For each of 6 sheets that contain oxygen the table gives ionisation energy, electron affinity and band gap from MS2 calculations run in GPAW. Geometries come from an earlier relaxation with r2SCAN.

```
crystal  ionisation energy (eV)  electron affinity (eV)  band gap (eV)
ZnH2O2                    3.935                     1.4           2.58
CaH2O2                    5.133                     0.9           4.19
HfSnO3                    5.726                     2.1           3.64
NiH2O2                    2.615                     1.2           1.44
HfGeO3                    6.016                     3.0           3.00
CdH2O2                    4.555                     2.0           2.57
```

Sorting by ionisation energy roughly sorts by band gap as well, with larger band gaps mostly among crystals of higher ionisation energy. The tendency fails for HfGeO3 compared with CaH2O2. Its ionisation energy is higher (6.016 eV against 5.133 eV), but its band gap is smaller (3.00 eV against 4.19 eV). The band gap ranges from 1.44 eV for NiH2O2 to 4.19 eV for CaH2O2.